Comparing volume per atom and formation energy among crystals that contain arsenic

The table below lists the calculated volume per atom and formation energy of 8 crystals that contain arsenic, obtained with PBEsol in the unnamed code.

| crystal | structure | volume per atom (Å³) | formation energy (eV/atom) |
|---|---|---|---|
| Ca4In4SbAs3 | R3m | 27.613 | -0.610 |
| SrFe2As2 | I4/mmm | 17.316 | -0.596 |
| CrAsP | C2/m | 13.380 | -0.395 |
| Al4Ga2SbAs3P2 | P1 | 22.835 | -0.374 |
| Li3Au3AsP | P3m1 | 16.351 | -0.316 |
| Ga2InSbAs2 | Imm2 | 26.277 | -0.183 |
| Si3As4 | P31c | 22.676 | 0.106 |
| Al2InB3Sb3As3 | Cm | 21.281 | 0.310 |

Knowing the volume per atom of a crystal here tells us little about its formation energy. Although Al4Ga2SbAs3P2 and Si3As4 are almost identical in volume per atom (22.835 Å³ versus 22.676 Å³), they differ noticeably in formation energy (-0.374 eV/atom versus 0.106 eV/atom).